Below, 18 crystals that contain tantalum are listed together with their Poisson's ratio and mean nearest-neighbour distance. All values were computed in SevenNet with SevenNet-l3i5.

```json
[
  {"crystal": "TaNbN2", "structure": "Imm2", "Poisson's ratio": 0.263, "mean nearest-neighbour distance (Å)": 2.24},
  {"crystal": "HfTa2Ge6", "structure": "C222", "Poisson's ratio": 0.267, "mean nearest-neighbour distance (Å)": 2.68},
  {"crystal": "Ta3Si5Ge", "structure": "C2", "Poisson's ratio": 0.283, "mean nearest-neighbour distance (Å)": 2.58},
  {"crystal": "Ca2TaBiO6", "structure": "P2_1/c", "Poisson's ratio": 0.284, "mean nearest-neighbour distance (Å)": 2.12},
  {"crystal": "LaTa2CuO7", "structure": "I-4m2", "Poisson's ratio": 0.295, "mean nearest-neighbour distance (Å)": 2.04},
  {"crystal": "Ba2TaRuO6", "structure": "Fm-3m", "Poisson's ratio": 0.308, "mean nearest-neighbour distance (Å)": 2.20},
  {"crystal": "TaVN2", "structure": "Imm2", "Poisson's ratio": 0.311, "mean nearest-neighbour distance (Å)": 2.14},
  {"crystal": "Y2TaNbO8", "structure": "C2", "Poisson's ratio": 0.312, "mean nearest-neighbour distance (Å)": 1.98},
  {"crystal": "Ta5AlSiC3", "structure": "R3m", "Poisson's ratio": 0.318, "mean nearest-neighbour distance (Å)": 2.31},
  {"crystal": "Rb3KTa4O12", "structure": "Cm", "Poisson's ratio": 0.318, "mean nearest-neighbour distance (Å)": 2.10},
  {"crystal": "TiTaMoSi6", "structure": "P2", "Poisson's ratio": 0.337, "mean nearest-neighbour distance (Å)": 2.54},
  {"crystal": "Hf2TaWO8", "structure": "Cmm2", "Poisson's ratio": 0.339, "mean nearest-neighbour distance (Å)": 2.04},
  {"crystal": "Ta4Si7Ge", "structure": "Imm2", "Poisson's ratio": 0.339, "mean nearest-neighbour distance (Å)": 2.66},
  {"crystal": "Ta6SnSb", "structure": "Pm-3", "Poisson's ratio": 0.363, "mean nearest-neighbour distance (Å)": 2.73},
  {"crystal": "TaCo6W", "structure": "P-6m2", "Poisson's ratio": 0.379, "mean nearest-neighbour distance (Å)": 2.49},
  {"crystal": "Sc2TaNbRu4", "structure": "P4/mmm", "Poisson's ratio": 0.380, "mean nearest-neighbour distance (Å)": 2.76},
  {"crystal": "LuTaO4", "structure": "Pmn2_1", "Poisson's ratio": 0.404, "mean nearest-neighbour distance (Å)": 1.94},
  {"crystal": "TaNb2In", "structure": "P2/m", "Poisson's ratio": 0.404, "mean nearest-neighbour distance (Å)": 2.82}
]
```

No clear relation between Poisson's ratio and mean nearest-neighbour distance is apparent in this table.